Below are the elastic constant C44 and entropy at 298 K of 9 crystals that contain lithium. The calculations used PET-OMAD-S as implemented in UPET.

| crystal | structure | C44 (GPa) | entropy at 298 K (J/(K·mol of atoms)) |
|---|---|---|---|
| LiCo2Ge | Heusler | 124.1 | 22.8 |
| LiGa2Pt | Heusler | 65.7 | 34.2 |
| LiInSi | half-Heusler | 38.4 | 29.6 |
| LiCu2Si | Heusler | 95.7 | 27.8 |
| LiGa2Ru | Heusler | 82.4 | 31.4 |
| Li3Sb | Fm-3m | 44.1 | 27.6 |
| Li2GaPd | F-43m | 49.8 | 28.2 |
| LiAg2Si | Heusler | 62.8 | 34.8 |
| Li2PdSb | F-43m | 57.9 | 30.7 |

No clear trend links the entropy at 298 K to the elastic constant C44 across these crystals.